### A table of formation energy, volume per atom and density for crystals of space group Pm

Here we have calculated the formation energy, volume per atom and density for 10 crystals of space group Pm, using PBE as the method and SIESTA as the program, and collected the results in a table. We should keep in mind that the mean atomic mass is fixed by the formula and is therefore not a calculated result.

| crystal | formation energy (eV/atom) | volume per atom (Å³) | mean atomic mass (u) | density (g/cm³) |
|---|---|---|---|---|
| Al2Ga2Sb3N | -0.064 | 25.047 | 71.59 | 4.7 |
| Al2Ga2Sb3P | -0.196 | 28.046 | 73.71 | 4.4 |
| Al2Ga2Sb3As | -0.202 | 28.924 | 79.20 | 4.5 |
| Ti4Ge3C | -0.226 | 17.252 | 52.67 | 5.1 |
| CoNi3Si2Ge2 | -0.356 | 12.931 | 54.56 | 7.0 |
| TiPt7Si5Ge3 | -0.537 | 16.190 | 110.73 | 11.4 |
| CoNi2PtSi4 | -0.537 | 12.988 | 60.47 | 7.7 |
| Pd2Pt2Si3Ge | -0.542 | 15.688 | 94.99 | 10.1 |
| Pt3IrSi2Ge2 | -0.548 | 15.986 | 122.36 | 12.7 |
| NiPtRu2Si4 | -0.574 | 13.857 | 71.03 | 8.5 |

There is a clear trend between the formation energy and the volume per atom. On the whole, the crystals with a higher formation energy also show a larger volume per atom. The comparison of CoNi3Si2Ge2 with Pt3IrSi2Ge2 goes against the trend. Although CoNi3Si2Ge2 has the higher formation energy of the two, -0.356 eV/atom rather than -0.548 eV/atom, its volume per atom is smaller: 12.931 Å³ against 15.986 Å³. The tendency also fails for Al2Ga2Sb3N compared with Al2Ga2Sb3As. Here Al2Ga2Sb3N is the crystal with the higher formation energy (-0.064 eV/atom versus -0.202 eV/atom), and still its volume per atom is smaller, since it comes to 25.047 Å³, whereas Al2Ga2Sb3As has 28.924 Å³.

As a rule, volumes from PBE are slightly larger than measured values, so the densities are a little too low.